### Computed outward shift of the neighbours and maximum shift of a host atom for a set of point defects in crystals that contain scandium

For 19 point defects in crystals that contain scandium, the outward shift of the neighbours and maximum shift of a host atom listed here were calculated with SevenNet-l3i5, using SevenNet.

| crystal | crystal structure | defect | mean outward shift of neighbours (Å) | max. shift of a host atom (Å) |
|---|---|---|---|---|
| Sc5Si3 | P6_3/mcm | Sc vacancy (8-fold site), cell of 31 atoms | 0.00 | 0.2 |
| ScGaO3 | Cm | Ga-on-Sc antisite (6-fold site), cell of 30 atoms | -0.08 | 0.1 |
| ScAlIn3N5 | R3m | N vacancy (site 2 of 5), cell of 29 atoms | -0.11 | 0.2 |
| Sc2P3H3O9 | P6_3/m | O vacancy (2-fold site), cell of 33 atoms | -0.38 | 0.6 |
| Sc2AlIn3N6 | Pm | Sc vacancy (site 1 of 2), cell of 23 atoms | 0.15 | 0.2 |
| ScTaFeCo | P4mm | Co-on-Ta antisite, cell of 32 atoms | -0.06 | 0.1 |
| Na3Sc3Ag6As4P2 | P321 | Ag-on-As antisite (next to 6 Ag and 3 Na), cell of 36 atoms | 0.04 | 0.1 |
| Sc2AlGaO6 | Cm | O vacancy (next to 2 Al and 1 Sc), cell of 29 atoms | 0.18 | 0.5 |
| ScInCu2O4 | P-3m1 | O vacancy (site 2 of 2), cell of 31 atoms | -0.52 | 0.5 |
| Sc2AlInO6 | R3 | O vacancy (site 1 of 2), cell of 39 atoms | 0.07 | 0.3 |
| ScInO3 | R-3 | In vacancy, cell of 39 atoms | 0.18 | 0.2 |
| Sc2GaInO6 | Cm | Ga-on-Sc antisite (site 2 of 2), cell of 30 atoms | -0.03 | 0.4 |
| ScInN2 | R-3m | Sc-on-In antisite, cell of 28 atoms | -0.03 | 0.0 |
| Y2Sc2InN5 | R-3m | N vacancy (next to 6 Sc), cell of 29 atoms | 0.18 | 0.2 |
| Sc3In2N5 | Immm | Sc-on-In antisite, cell of 30 atoms | -0.04 | 0.1 |
| ScSbTe2Se | – | Sb-on-Sc antisite, sheet, cell of 35 atoms | 0.19 | 0.2 |
| YScB2O6 | R-3 | Y vacancy, cell of 39 atoms | 0.16 | 0.2 |
| LuMg6Sc | P-6m2 | Mg vacancy (site 2 of 2), cell of 23 atoms | -0.01 | 0.1 |
| Sc2Te2Se | – | Te vacancy, sheet, cell of 34 atoms | 0.29 | 0.3 |

Within this set, knowing the outward shift of the neighbours gives no clear indication of the maximum shift of a host atom. Across the table, the outward shift of the neighbours is largest for the Te vacancy in Sc2Te2Se (0.29 Å) and smallest for the O vacancy in ScInCu2O4 (-0.52 Å).